Elemental crystals: volume per atom and density

These 10 elemental crystals are listed with their volume per atom and density, which we calculated with PBE in the unnamed code.

```
crystal,structure,volume per atom (Å³),density (g/cm³)
Pb,P-1,32.2,10.7
Nb,I4/mmm,18.5,8.4
V,hcp,13.9,6.1
Ti,P2_13,17.4,4.6
P,hcp,15.2,3.4
C,Fdd2,7.5,2.6
Sr,R-3m,56.3,2.6
P,diamond,20.6,2.5
Li,I4/mmm,20.2,0.6
Li,P-6m2,20.3,0.6
```

In this table, volume per atom and density show no clear relation. The relation we use is simple. Density in g/cm³ equals 1.6605 times the mean atomic mass in u, divided by the volume per atom in Å³.